Maximum atomic spin moment, maximum shift of a host atom and outward shift of the neighbours of point defects in crystals that contain lead

The following table gives the maximum atomic spin moment, maximum shift of a host atom and outward shift of the neighbours for 14 point defects in crystals that contain lead. The values are results of r2SCAN calculations run in VASP.

```
crystal      crystal structure                                                      defect  max. spin moment of an atom (μB)  max. shift of a host atom (Å)  mean outward shift of neighbours (Å)
PbF2                      Pnma                   F vacancy (4-fold site), cell of 23 atoms                             0.126                          0.158                                 -0.06
SnPb4TeSe4                 R3m           Se-on-Pb antisite (site 3 of 4), cell of 30 atoms                             0.578                          0.222                                  0.05
ZrTi2Pb3O9                Pmm2           Zr-on-Pb antisite (site 1 of 2), cell of 30 atoms                             0.420                          0.718                                 -0.10
Rb2PbCl6                 Fm-3m                                Rb vacancy, cell of 35 atoms                             0.035                          0.079                                  0.08
BaZr2PbO6                 I4mm                                Zr vacancy, cell of 29 atoms                             0.720                          0.199                                  0.06
Zn2Pb6Se5S3                 Pm           Pb-on-S antisite (next to 3 Pb), cell of 32 atoms                             0.361                          0.249                                  0.14
Pb4Se3S                 P4/mmm  Se-on-Pb antisite (next to 4 S and 2 Se), cell of 32 atoms                             0.695                          0.420                                 -0.05
TlPbI3                    Cmcm                   I vacancy (site 2 of 2), cell of 29 atoms                             0.145                          0.364                                 -0.11
PbHBrO                    Pnma                         Pb-on-Br antisite, cell of 32 atoms                             0.725                          0.145                                  0.11
BaPbO3                    Imma                                Pb vacancy, cell of 29 atoms                             0.590                          0.330                                  0.11
Ca2PbO4                   Pbam                                Ca vacancy, cell of 27 atoms                             0.567                          0.285                                  0.17
Al2SnPbO6                   R3                  Al vacancy (site 2 of 2), cell of 39 atoms                             0.080                          0.547                                  0.21
PbSnS2                    Amm2                          S-on-Pb antisite, cell of 24 atoms                             0.624                          0.183                                  0.06
GaPbBO4                   Pnma                                Ga vacancy, cell of 27 atoms                             0.565                          0.424                                  0.09
```

The crystals the Pb-on-Br antisite in PbHBrO and the Rb vacancy in Rb2PbCl6 mark the two ends of the range in maximum atomic spin moment, with 0.725 μB and 0.035 μB, respectively. No clear relation between maximum shift of a host atom and maximum atomic spin moment can be seen in this table.